Listed are 16 crystals that contain silicon together with their density, effective hole mass and band gap. The values were calculated in the unnamed plane-wave code with r2SCAN.

| crystal | density (g/cm³) | hole mass (mₑ) | band gap (eV) |
|---|---|---|---|
| HfSiGeSnO8 (Imm2) | 6.995 | 1.557 | 2.8 |
| SiGe4SnN8 (R3m) | 6.413 | 0.731 | 2.1 |
| SiGeSn2O8 (Cmmm) | 6.294 | 1.398 | 2.3 |
| In4SiSnO10 (Amm2) | 6.044 | 2.747 | 1.9 |
| Cu2HgSiSe3S (Cm) | 5.990 | 0.267 | 0.4 |
| Zn4Si3GeO12 (R3) | 5.859 | 2.090 | 3.9 |
| SiGe11 (Cm) | 5.072 | 0.069 | 0.5 |
| Zn2SiGeAs4 (I-4) | 5.009 | 0.163 | 1.0 |
| Si3GeO8 (P2/m) | 4.832 | 1.262 | 4.9 |
| Cd2SiGeAs2P2 (C2) | 4.814 | 0.197 | 1.2 |
| HfSi7C8 (R3m) | 4.448 | 1.078 | 1.3 |
| Zn2SiGeP4 (I-4) | 3.803 | 0.293 | 1.4 |
| Si4Se7S (C2) | 3.717 | 1.048 | 2.9 |
| SiPN3 (Amm2) | 3.109 | 0.739 | 1.8 |
| TiSiS4 (I4_1/amd) | 2.924 | 0.984 | 1.0 |
| TiSiSn2O8 (P3m1) | 2.522 | 3.095 | 3.8 |

A tendency can be seen for the effective hole mass to be larger in those crystals whose band gap is larger. One departure from this pattern concerns SiGe4SnN8 and HfSi7C8. The band gap of SiGe4SnN8 is larger (2.1 eV against 1.3 eV), while its effective hole mass is smaller (0.731 mₑ against 1.078 mₑ).

The same departure is seen for Si3GeO8 relative to In4SiSnO10: with 4.9 eV against 1.9 eV, Si3GeO8 has the larger band gap, and yet its effective hole mass (1.262 mₑ) is smaller than that of In4SiSnO10 (2.747 mₑ). The band gap ranges from 0.4 eV for Cu2HgSiSe3S to 4.9 eV for Si3GeO8.